# Table of band gaps for crystals that contain magnesium

The table holds calculated band gaps. It covers 14 crystals that contain magnesium. The method is HSE06, and the program is VASP. The input structures had been relaxed with PBEsol. The mean atomic mass is derived from the formula, not from the calculations.

| crystal | structure | mean atomic mass (u) | band gap (eV) |
|---|---|---|---|
| MgMnF4 | Cmmm | 25.87 | 5.0 |
| MgZnO2 | Pmmn | 30.42 | 4.2 |
| Mg2TiSnO6 | P4/mmm | 31.12 | 2.5 |
| MgZnGe2O6 | R3 | 33.09 | 4.9 |
| Mg2Zn3CdO6 | R3 | 37.76 | 2.9 |
| MgSnO3 | I4/mcm | 38.20 | 3.2 |
| MgZn3S4 | P3m1 | 43.59 | 3.6 |
| Y4MgZnS8 | F-43m | 50.13 | 2.1 |
| Mg2Cd2HgS5 | R3m | 63.43 | 2.0 |
| MgMn3Te4 | P-43m | 87.44 | 1.8 |
| MgGa2Te4 | I-4 | 96.31 | 2.1 |
| MgPb2SeS2 | P3m1 | 96.97 | 0.9 |
| MgCd2Te3 | P3m1 | 105.32 | 2.0 |
| MgZnHg3Te5 | Imm2 | 132.95 | 0.9 |

For the 4 crystals that contain tellurium, the band gap averages 1.7 eV. For all others it averages 3.1 eV. The band gaps mostly run against the mean atomic masses. A crystal with a higher mean atomic mass usually has a smaller band gap. Compare MgZn3S4 with Mg2TiSnO6. The mean atomic mass of MgZn3S4, 43.59 u, is higher than the 31.12 u of Mg2TiSnO6. The band gap of MgZn3S4, 3.6 eV, is larger than the 2.5 eV of Mg2TiSnO6. This goes against the tendency. A further case runs against the tendency. For MgGa2Te4, the mean atomic mass is 96.31 u, and for Mg2Cd2HgS5 it is 63.43 u. The band gap of MgGa2Te4 is larger, at 2.1 eV compared to 2.0 eV for Mg2Cd2HgS5.